# Calculated band gap and lattice parameter a for crystals of space group Fm-3m that contain oxygen

For 16 crystals of space group Fm-3m that contain oxygen, band gap and lattice parameter a were calculated with PBE in VASP. The table sums up what came out.

```
crystal    band gap (eV)  a (Å)
MnCo6O8              0.0   8.44
ZrHfPb2O6            2.4   8.34
NbSnPb2O6            0.0   8.26
Ba2ZnMoO6            2.3   8.21
Sr2NbAgO6            0.0   8.21
BaNb2PbO6            0.0   8.20
SrCaSn2O6            1.2   8.18
Ba2TiNbO6            0.0   8.14
LiLaSn2O6            1.4   8.12
Ca2TiPbO6            1.9   8.12
Sr2HfTiO6            2.5   8.08
Sr2ZnMoO6            2.1   8.02
Sr2TiNbO6            0.0   8.01
Sr2NiReO6            0.0   7.95
LiOsSi2O6            0.0   7.65
AlFeBi2O6            0.0   7.61
```

There is no obvious pattern connecting lattice parameter a with band gap in the table.